# Log entry: formation energies of crystals of space group Amm2

Calculated values, r2SCAN in GPAW: formation energies for 7 crystals of space group Amm2, one row per crystal. The mean atomic mass is fixed by the formula, so it is not part of the calculated results.

| crystal | mean atomic mass (u) | formation energy (eV/atom) |
|---|---|---|
| Zr2VW3Si3 | 96.6 | -0.43 |
| InAgSe2 | 95.2 | -0.45 |
| TaNb5As6 | 91.3 | -0.77 |
| Ge7Sn | 78.4 | 0.04 |
| Hf3Nb5C8 | 68.5 | -0.87 |
| PbTiO3 | 60.6 | -2.52 |
| Cu3SbS4 | 55.1 | -0.27 |

In these crystals the formation energy and the mean atomic mass look unrelated.